The table covers 10 point defects in crystals that contain tantalum. Their change in volume per atom and substitution energy were obtained from calculations with LDA in the unnamed code.

| crystal | crystal structure | defect | change in volume (%) | substitution energy (eV) |
|---|---|---|---|---|
| Cs2RbTaO8 | I-42m | As-doped, cell of 24 atoms | 5.9 | 2.6 |
| TiTaAl2 | C2/m | Pb-doped, cell of 36 atoms | 1.4 | 1.6 |
| TaNbC2 | P-6m2 | Sb-doped, cell of 36 atoms | 1.3 | 3.6 |
| TaNb2C3 | Immm | Pb-doped, +2% biaxial strain in the (001) plane, cell of 30 atoms | 1.2 | 7.4 |
| Ta2Si | Ibam | Ga-doped, −1% biaxial strain in the (100) plane, cell of 24 atoms | 0.3 | 1.0 |
| HfTa2C3 | Immm | B-doped, −1.5% biaxial strain in the (001) plane, cell of 30 atoms | 0.3 | 0.5 |
| TiTa3C3 | R3m | Nb-doped, cell of 28 atoms | 0.1 | 0.1 |
| TaRe | Cmmm | Nb-doped, cell of 32 atoms | 0.0 | 0.1 |
| TaC | WC type | Mo-doped, cell of 36 atoms | -0.5 | 0.1 |
| Mg2TaPt3 | P4/mmm | Zn-doped, cell of 24 atoms | -0.9 | 0.4 |

Across the table, change in volume per atom and substitution energy largely rise together. The trend does not hold for As-doped Cs2RbTaO8 compared with Pb-doped TaNb2C3. With a change in volume per atom of 5.9 % against 1.2 %, As-doped Cs2RbTaO8 still has the lower substitution energy, 2.6 eV against 7.4 eV.